# Table of work function and density of states near the Fermi level for films that contain tin

Below you find the work function and density of states near the Fermi level for 10 films that contain tin. The numbers are calculated values. We used LDA in GPAW.

```
crystal          crystal structure                     film  work function (eV)  DOS within 0.2 eV of the Fermi level (states/eV per atom)
MoSnO4(100)                   Cmmm                   13.2 Å                 4.7                                                       0.48
CuPtSn2(10-10)               P-3m1                   14.2 Å                 4.6                                                       0.40
GeSn(11-20)              NiAs type                    9.7 Å                 4.6                                                       0.55
Ni3Sn4(001)                   C2/m                    9.9 Å                 4.6                                                       0.55
Ni4Si2GeSn(100)                  –   9 Å, Sn at the surface                 4.5                                                       0.34
Si2Sn(110)                I4_1/amd                    5.2 Å                 4.5                                                       0.57
AgAuSn2(10-10)               P-3m1                    7.4 Å                 4.4                                                       0.56
MgSn(100)                        –  11 Å, Mg at the surface                 4.0                                                       0.44
LiMg2Sn(010)                    Cm                   10.0 Å                 3.4                                                       0.36
CaSn(010)                     Cmcm                   22.6 Å                 2.7                                                       0.46
```

In this table, the density of states near the Fermi level and the work function show no clear relation.